## Computed ionisation energy and effective electron mass for single layers

Listed below are the ionisation energy and effective electron mass of 8 single layers, as calculated with rSCAN using GPAW 26.7.0. Structural relaxation was carried out with r2SCAN before the calculations reported here.

```
crystal,ionisation energy (eV),electron mass (mₑ)
InSe,6.26,0.2
In2SeS,6.44,0.2
InS,6.67,0.3
HfSn3S8,7.03,0.3
TiSn3S8,6.88,0.5
InBr3,7.73,0.7
InCl3,8.62,0.8
InI3,6.73,1.3
```

The effective electron masses and ionisation energies in the table are broadly correlated: crystals with a larger effective electron mass mostly show a higher ionisation energy. One deviation from the trend is found when InI3 is compared with HfSn3S8: with a larger effective electron mass (1.3 mₑ against 0.3 mₑ), InI3 nevertheless has an ionisation energy that is lower (6.73 eV against 7.03 eV).